Calculations with PBEsol in SIESTA gave the effective hole mass and minimum direct gap shown here. The table contains 15 crystals of three elements. Atomic positions and cells were relaxed beforehand with PBE. The mean atomic mass follows directly from the formula of each crystal.

| crystal | hole mass (mₑ) | minimum direct gap (eV) | mean atomic mass (u) |
|---|---|---|---|
| CoAsP (P2_1) | 0.62 | 0.4 | 54.9 |
| Ga5As4P (R3m) | 0.07 | 0.4 | 67.9 |
| TiSiC2 (P3m1) | 0.57 | 0.8 | 25.0 |
| Zr3GeO8 (P-4m2) | 1.31 | 0.9 | 39.5 |
| Hf2Si3C5 (P3m1) | 0.95 | 1.1 | 50.1 |
| In2TeS (Pmn2_1) | 0.65 | 1.1 | 97.3 |
| VGaC2 (P3m1) | 0.77 | 1.2 | 36.2 |
| Al5As4P (I-4m2) | 0.25 | 1.5 | 46.6 |
| ScGa5N6 (P3m1) | 0.53 | 1.9 | 39.8 |
| Sc5InN6 (R32) | 0.54 | 1.9 | 35.3 |
| Si6SnC7 (R3m) | 0.57 | 2.3 | 26.5 |
| Al5InN6 (R3) | 0.80 | 2.9 | 27.8 |
| Al5GaN6 (R3) | 0.63 | 3.7 | 24.1 |
| Al3BN4 (Cm) | 0.78 | 3.9 | 18.5 |
| YAlO3 (R-3c) | 0.94 | 5.0 | 32.8 |

Zr3GeO8 has the largest effective hole mass, with 1.31 mₑ. Ga5As4P has the smallest, with 0.07 mₑ. Knowing the effective hole mass of a crystal here gives no clear hint about its minimum direct gap.